# Computed mean nearest-neighbour distance, interlayer binding energy and band gap for a set of sheets that contain zirconium

The table below collects the mean nearest-neighbour distance, interlayer binding energy and band gap of 8 sheets that contain zirconium, all of which were calculated with PBE+D3(BJ) in GPAW.

```
crystal	form	mean nearest-neighbour distance (Å)	binding energy of the two layers (J/m²)	band gap (eV)
ZrAsBr	turned 180°, As over As	2.6877	0.3143	0.86
ZrS2	turned 180°, S over a deeper S	2.5567	0.3627	1.02
ZrBrN	turned 180°, Br over Br	2.3860	0.2319	1.56
ZrSeS	parallel, S over Zr	2.5979	0.3589	0.42
ZrTiBr2	parallel, Br over Ti	2.6860	0.3682	0.00
ZrCl	turned 180°, Cl over Zr	2.6222	0.3242	0.00
ZrTeSe	turned 180°, Se over Se	2.7491	0.4133	0.00
ZrTe2	parallel, Te over Zr	2.8880	0.4456	0.00
```

Within this set, ZrTe2 has the highest interlayer binding energy, at 0.4456 J/m², whereas ZrBrN has the lowest interlayer binding energy, at 0.2319 J/m². Broadly speaking, the band gap falls as the interlayer binding energy rises in this set, so that crystals with a higher interlayer binding energy mostly show a smaller band gap.

The comparison between ZrS2 and ZrCl does not fit this picture. The interlayer binding energy of ZrS2 is 0.3627 J/m², higher than the 0.3242 J/m² of ZrCl, but the band gap of ZrS2 is larger, at 1.02 eV compared with 0.00 eV. A close match in interlayer binding energy does not guarantee a similar band gap: ZrS2 and ZrTiBr2, with 0.3627 J/m² and 0.3682 J/m², have a band gap of 1.02 eV and 0.00 eV respectively.